**On the density of states near the Fermi level, net spin moment per atom and degree of spin polarisation near the Fermi level of crystals that contain cobalt**

In this table you will find 6 crystals that contain cobalt. I computed their density of states near the Fermi level, net spin moment per atom and degree of spin polarisation near the Fermi level with WC, running SIESTA.

| crystal | DOS within 0.2 eV of the Fermi level (states/eV per atom) | net moment per atom (μB) | degree of spin polarisation (%) |
|---|---|---|---|
| Al2CoAg (P4/mmm) | 0.3 | 0.132 | 7 |
| CoCuAgSn (F-43m) | 0.7 | 0.199 | 39 |
| CoCu2Sn (Heusler) | 0.8 | 0.229 | 48 |
| CoRu3 (Imm2) | 1.1 | 0.105 | 6 |
| TiCo3 (Cu3Au type) | 1.4 | 0.260 | 25 |
| CoNiRu2 (P2/m) | 1.7 | 0.666 | 18 |

Broadly, I see density of states near the Fermi level and net spin moment per atom rising and falling together here, in the sense that a higher density of states near the Fermi level tends to come with a larger net spin moment per atom. Not every pair fits. For CoRu3 and CoCuAgSn the density of states near the Fermi level is 1.1 states/eV per atom and 0.7 states/eV per atom, the net spin moment per atom 0.105 μB and 0.199 μB, so CoRu3 has the smaller net spin moment per atom in spite of its higher density of states near the Fermi level. Of the crystals in the table, CoNiRu2 has the highest density of states near the Fermi level (1.7 states/eV per atom) and Al2CoAg the lowest (0.3 states/eV per atom).